For 16 crystals of two elements, the density of states near the Fermi level and Fermi velocity below were computed with LDA using PySCF. Before these calculations, the structures were relaxed using PBEsol. No calculation is needed for the mean atomic mass: the formula gives it.

| crystal | DOS within 0.2 eV of the Fermi level (states/eV per atom) | mean Fermi velocity (×10⁵ m/s) | mean atomic mass (u) |
|---|---|---|---|
| BP (WC type) | 0.30 | 15.04 | 21 |
| BP (NiAs type) | 0.26 | 10.37 | 21 |
| HfSi2 (P6/mmm) | 0.51 | 7.79 | 78 |
| AlNi (CsCl type) | 0.41 | 7.05 | 43 |
| GeTe (NiAs type) | 0.16 | 6.58 | 100 |
| AlRu (CsCl type) | 0.78 | 5.69 | 64 |
| TaNb3 (Fm-3m) | 1.42 | 5.52 | 115 |
| NbN (NiAs type) | 0.20 | 4.75 | 53 |
| GdIr3 (Cu3Au type) | 1.01 | 4.47 | 183 |
| GdCd (CsCl type) | 0.63 | 4.34 | 135 |
| NiMo (CsCl type) | 1.55 | 3.35 | 77 |
| FePd (P-3m1) | 1.04 | 2.94 | 81 |
| FePd (CsCl type) | 1.50 | 2.65 | 81 |
| TiRh (WC type) | 1.46 | 2.62 | 75 |
| NiPd (P-3m1) | 1.95 | 2.08 | 83 |
| TmN (rock salt) | 2.16 | 1.08 | 91 |

The Fermi velocity is highest for BP (WC type), at 15.04 ×10⁵ m/s, and lowest for TmN, at 1.08 ×10⁵ m/s. The density of states near the Fermi level mostly falls as the Fermi velocity rises: a higher Fermi velocity tends to come with a lower density of states near the Fermi level. Compare HfSi2 and NbN: the Fermi velocity is 7.79 ×10⁵ m/s against 4.75 ×10⁵ m/s, so higher for HfSi2, but the density of states near the Fermi level of HfSi2, 0.51 states/eV per atom, is higher than the 0.20 states/eV per atom of NbN. The 3 crystals that contain palladium average 2.56 ×10⁵ m/s in Fermi velocity, the others 6.05 ×10⁵ m/s.